# Crystals with the zinc-blende structure, lattice parameter a and elastic constant C12

Listed below are the lattice parameter a and elastic constant C12 of 8 crystals with the zinc-blende structure, as calculated with SevenNet-0 in SevenNet 0.13.0.

| crystal | a (Å) | C12 (GPa) |
|---|---|---|
| InSb | 6.635 | 31.3 |
| InP | 5.957 | 40.2 |
| BeTe | 5.667 | 49.4 |
| GaP | 5.508 | 56.6 |
| SiGe | 5.596 | 58.3 |
| AlP | 5.504 | 72.0 |
| BP | 4.532 | 153.0 |
| NbC | 4.862 | 180.8 |

The largest lattice parameter a in the table belongs to InSb, with 6.635 Å, and the smallest to BP, with 4.532 Å. On the whole, a higher elastic constant C12 tends to come with a smaller lattice parameter a.

This does not hold for SiGe and GaP. The elastic constant C12 of SiGe is higher (58.3 GPa against 56.6 GPa), but its lattice parameter a of 5.596 Å is larger than the 5.508 Å of GaP. The lattice parameter a increases step by step through the series BP 4.532 Å, AlP 5.504 Å, GaP 5.508 Å, InP 5.957 Å.